Calculated band gap, formation energy and mean nearest-neighbour distance of 8 crystals that contain magnesium are given below. Method: LDA. Program: CP2K. Unlike the other values, the mean atomic mass is not computed. It is derived from the formula.

```
crystal                band gap (eV)  mean atomic mass (u)  formation energy (eV/atom)  mean nearest-neighbour distance (Å)
LaMg3 (Fm-3m)                  0.000                    53                       −0.16                                 3.21
Mg6HgSn (P4/mmm)               0.000                    58                       −0.15                                 3.09
MgAgBi (half-Heusler)          0.000                   114                       −0.16                                 2.86
MgCdSe2 (Cm)                   1.289                    74                       −0.85                                 2.57
Mg4Te2SeS (Aem2)               1.896                    58                       −1.04                                 2.55
Mg2SeS (P-4m2)                 2.526                    40                       −1.30                                 2.48
MgZnAsBr (R3m)                 0.000                    61                       −0.54                                 2.46
MgSn2PbO4 (I4mm)               1.581                    67                       −1.58                                 2.08
```

The 3 crystals that contain selenium have a mean band gap of 1.904 eV, the others one of 0.316 eV. The table shows a tendency toward a smaller band gap in crystals with a higher formation energy. Compare Mg4Te2SeS and MgSn2PbO4: formation energy −1.04 eV/atom against −1.58 eV/atom, band gap 1.896 eV against 1.581 eV. Here the higher formation energy comes with a band gap that is larger.

Band gaps calculated with LDA are usually smaller than measured ones.